# Summary of lattice parameter c and mean nearest-neighbour distance for crystals of space group I4_1md

The following table gives lattice parameter c and mean nearest-neighbour distance for 8 crystals of space group I4_1md. These are calculated values, obtained with CP2K at the optB88-vdW level.

```
crystal	c (Å)	mean nearest-neighbour distance (Å)
NbAs	11.82	2.64
TaAs	11.81	2.63
NbP	11.51	2.55
TaP	11.46	2.54
ZrMoC	8.90	2.10
WMoC	8.03	2.09
TiMoN	8.07	2.08
TiMoC	8.57	2.05
```

A larger lattice parameter c tends to go with a larger mean nearest-neighbour distance, although not in every case. TiMoC and WMoC are an exception: the lattice parameter c of TiMoC is larger (8.57 Å against 8.03 Å), but its mean nearest-neighbour distance of 2.05 Å is smaller than that of WMoC (2.09 Å). NbAs shows the largest mean nearest-neighbour distance in the table, at 2.64 Å, whilst TiMoC shows the smallest, at 2.05 Å.